Screening crystals that contain scandium by cohesive energies

Here we give the cohesive energies for 6 crystals that contain scandium. These are calculated values, obtained with PBEsol in the unnamed code. The mean atomic mass column needs no calculation, since it is fixed by the formula of each crystal.

| crystal | structure | mean atomic mass (u) | cohesive energy (eV/atom) |
|---|---|---|---|
| BaScO2F | P4/mmm | 46.66 | 6.44 |
| Sc3InN | Pm-3m | 52.74 | 5.59 |
| ScOF | P4/nmm | 26.65 | 6.84 |
| ScOF | P2_1/c | 26.65 | 6.92 |
| ScAu | CsCl type | 120.96 | 4.97 |
| ScAlMgO4 | R3m | 22.89 | 6.53 |

In this set, a higher cohesive energy generally comes with a lower mean atomic mass, although the relation is not strict. The rule does not hold for every pair. Although ScOF (P2_1/c) has the higher cohesive energy (6.92 eV/atom, compared with 6.53 eV/atom for ScAlMgO4), its mean atomic mass of 26.65 u is higher than the 22.89 u of ScAlMgO4. The cohesive energy ranges from 4.97 eV/atom for ScAu to 6.92 eV/atom for ScOF (P2_1/c).